Using PBEsol as implemented in the unnamed code, the elastic constant C13, elastic constant C33, density of states near the Fermi level and shear modulus were calculated for 19 crystals of three elements. The results are shown below.

| crystal | structure | C13 (GPa) | C33 (GPa) | DOS within 0.2 eV of the Fermi level (states/eV per atom) | shear modulus (GPa) |
|---|---|---|---|---|---|
| Gd2BiN | P4/nmm | 24 | 131 | 0.1 | 33.24 |
| GeSn2C | P-4m2 | 58 | 120 | 0.2 | 38.60 |
| Al6Cu3Ir | P3m1 | 50 | 313 | 0.2 | 81.12 |
| TaWO4 | I-4m2 | 34 | 325 | 0.2 | 112.56 |
| Al3AuRu2 | P4/mmm | 116 | 331 | 0.2 | 99.07 |
| ThCu2Si2 | P4/nmm | 118 | 193 | 0.3 | 69.67 |
| Al2CuRu | P4/mmm | 125 | 255 | 0.3 | 91.27 |
| Hf2WC3 | I4/mmm | 117 | 655 | 0.3 | 200.14 |
| CuAgGe2 | P-3m1 | 64 | 160 | 0.4 | 27.75 |
| InNiSn | I4/mmm | 50 | 194 | 0.4 | 41.26 |
| Al4Ni5Cu | P4/mmm | 154 | 234 | 0.5 | 59.56 |
| Ti2NbRu3 | P4/mmm | 175 | 380 | 0.5 | 101.04 |
| Ti3Ru2W | P4/mmm | 144 | 364 | 0.6 | 98.29 |
| TiCoAg2 | P4mm | 127 | 143 | 0.6 | 38.04 |
| MgHfSi | P6_3/mmc | 68 | 191 | 0.7 | 55.92 |
| In2Ni3Sb | P6/mmm | 70 | 209 | 0.7 | 48.05 |
| Al5CoRu4 | P4/mmm | 154 | 336 | 0.7 | 112.79 |
| Ta2CuRh | I4/mmm | 177 | 343 | 0.8 | 57.20 |
| FeCoNi | P3m1 | 117 | 395 | 1.2 | 64.75 |

If we order the crystals by shear modulus, the elastic constant C33 mostly increases along the list as well. Check TaWO4 and FeCoNi for yourself. TaWO4 has the higher shear modulus (112.56 GPa, against 64.75 GPa for FeCoNi), yet its elastic constant C33 (325 GPa) is lower than that of FeCoNi (395 GPa). We see the same departure from the trend for Al2CuRu and Ta2CuRh. Although Al2CuRu has a higher shear modulus than Ta2CuRh (91.27 GPa versus 57.20 GPa), its elastic constant C33 (255 GPa) is lower than that of Ta2CuRh (343 GPa). If we separate the 3 crystals that contain tungsten from the rest, the mean shear modulus is 137.00 GPa for the first group and 63.71 GPa for the second. Of the crystals in the table, Hf2WC3 has the highest shear modulus, 200.14 GPa, and CuAgGe2 the lowest, 27.75 GPa.